The table lists electron affinity, band gap and ionisation energy for 10 films with (110) faces. All values were calculated with PBE in CP2K. The calculations start from structures that had already been relaxed with LDA.

```
crystal	crystal structure	film	electron affinity (eV)	band gap (eV)	ionisation energy (eV)
ZrSiO4(110)	I4_1/amd	7.0 Å	3.46	4.321	7.78
BaS(110)	rock salt	8.9 Å	1.51	2.247	3.76
ZnSe(110)	zinc blende	9.8 Å	3.60	1.941	5.54
AgGaS2(110)	I-42d	5.9 Å	4.17	1.736	5.91
ZnGeAs2(110)	I-42d	4.0 Å	4.33	1.036	5.36
InSb(110)	–	9 Å, Sb at the surface	3.76	0.751	4.51
Ge(110)	Ia-3	7.3 Å, H-capped	3.83	0.632	4.46
GaSb(110)	zinc blende	8.6 Å	3.84	0.572	4.42
MgCd3O4(110)	–	14 Å, Mg at the surface	4.61	0.466	5.08
CdO(110)	–	14 Å, Cd at the surface	5.34	0.329	5.67
```

In this table, a larger band gap tends to go with a smaller electron affinity. The tendency has exceptions. Compare AgGaS2(110) with InSb(110). The band gap is 1.736 eV for AgGaS2(110) and 0.751 eV for InSb(110), so it is larger for AgGaS2(110). The electron affinity is 4.17 eV for AgGaS2(110) and 3.76 eV for InSb(110), which is larger for AgGaS2(110). Of all crystals in the table, CdO(110) has the largest electron affinity, with 5.34 eV. BaS(110) has the smallest, with 1.51 eV.